I ran SevenNet-l3i5+D3(BJ) calculations in SevenNet on 15 crystals of space group Cm to get their maximum zone-centre phonon frequency without LO shift, volume per atom, shear modulus and density. The table gives the results.

```
crystal,"max. phonon at Γ, no LO shift (cm⁻¹)",volume per atom (Å³),shear modulus (GPa),density (g/cm³)
WMo2Se3S3,420.07,18.222,30.09,7.18
Ta3Nb3Br16,279.56,25.462,16.15,6.23
ScInO3,637.46,12.796,39.43,5.39
AlInSe3,365.60,24.056,19.81,5.23
Zr2Se3S,324.24,24.099,20.87,5.18
Ga3In5Te3Se5,256.65,30.066,10.28,5.39
In2SiGeO7,1043.08,12.673,50.45,5.27
Sc2AlGaSe6,318.40,22.700,19.71,4.83
MgZn3Se4,304.33,23.587,17.42,4.72
Bi2Sb2Te3Se3,166.42,30.257,15.46,7.03
In4TeSeS2,268.45,29.822,11.12,5.08
Sc3AlIn2N6,645.81,11.361,103.65,5.79
BiSb5Te7Se2,174.07,30.660,15.59,6.75
SiGe2P3,465.35,19.926,19.20,3.70
HfTi2Pb3O9,793.52,13.236,46.94,8.70
```

Crystals with a larger volume per atom mostly have a lower maximum zone-centre phonon frequency without LO shift, though not without exceptions. Compare AlInSe3 with Sc2AlGaSe6: the first has the larger volume per atom (24.056 Å³ against 22.700 Å³) and still the higher maximum zone-centre phonon frequency without LO shift (365.60 cm⁻¹ against 318.40 cm⁻¹). The volume per atom hardly differs between ScInO3 (12.796 Å³) and In2SiGeO7 (12.673 Å³), while the maximum zone-centre phonon frequency without LO shift does, 637.46 cm⁻¹ against 1043.08 cm⁻¹. For the 3 entries that contain oxygen, the mean volume per atom comes to 12.902 Å³, compared with 24.185 Å³ for all others.